**Results for films that contain hydrogen: band gap and electron affinity**

This table contains calculated values of band gap and electron affinity for 10 films that contain hydrogen. The calculations used HSE06@PBE and were carried out in GPAW. Atomic positions and cell parameters were taken from a preceding r2SCAN relaxation.

| crystal | crystal structure | film | band gap (eV) | electron affinity (eV) |
|---|---|---|---|---|
| CaH2(010) | Pnma | 3.5 Å | 4.86 | 1.3 |
| SrHBr(100) | P4/nmm | 6.3 Å | 4.74 | 1.3 |
| CdHClO(11-20) | P6_3mc | 5.5 Å | 4.42 | 4.1 |
| NaHO(010) | P2_1/m | 15.2 Å | 4.14 | 1.3 |
| NaH(001) | rock salt | 12.0 Å | 4.10 | 0.8 |
| AgHF2(11-20) | R-3m | 5.5 Å | 4.07 | 3.5 |
| SrH2(001) | Pnma | 18.0 Å | 4.01 | 1.0 |
| Cs3HF2(001) | Immm | 6.4 Å | 3.64 | 0.6 |
| NaLiSiH6(110) | F-43m | 5.0 Å | 3.23 | 2.4 |
| SrCaOsH6(110) | F-43m | 5.2 Å | 3.15 | 1.5 |

From these data, no systematic connection between electron affinity and band gap can be stated. Electron affinity ranges from 0.6 eV for Cs3HF2(001) to 4.1 eV for CdHClO(11-20).